Calculated electronic permittivity and band gap of crystals that contain lanthanum

The table below lists the electronic permittivity and band gap of 11 crystals that contain lanthanum, all calculated with PBEsol in VASP 6.6.1.

```
crystal     structure  electronic relative permittivity  band gap (eV)
LaLuAl2O6        Imm2                              4.46           4.36
LaYO3            R-3c                              4.65           4.28
LaYGa2O6          R32                              4.85           3.84
LaMg2SbO6         R-3                              3.84           3.42
Rb2LaAgCl6      Fm-3m                              3.13           3.28
LaAgO2       P6_3/mmc                              4.92           2.98
LaPb2PO6        Fm-3m                              6.86           2.03
La2TeO2        I4/mmm                              7.07           2.02
LaCd2SbO6         R-3                              4.69           1.86
La2TeSO         I-4m2                              8.27           1.57
LaSO             Cmce                              6.07           1.37
```

As a general trend, a crystal with a higher electronic permittivity tends to have a smaller band gap. The trend does not hold for LaYO3 and Rb2LaAgCl6. Although the electronic permittivity of LaYO3 is higher (4.65 against 3.13), its band gap of 4.28 eV is larger than the 3.28 eV of Rb2LaAgCl6. The tendency fails too for LaAgO2 relative to LaCd2SbO6. The electronic permittivity of LaAgO2 is higher (4.92 and 4.69 respectively), but its band gap is larger (2.98 eV and 1.86 eV respectively). For the electronic permittivity, the extremes are La2TeSO (8.27) and Rb2LaAgCl6 (3.13), the former being the highest and the latter the lowest. Compare LaYO3 and LaCd2SbO6: their electronic permittivities are almost equal, at 4.65 and 4.69, whereas their band gaps differ markedly, at 4.28 eV and 1.86 eV.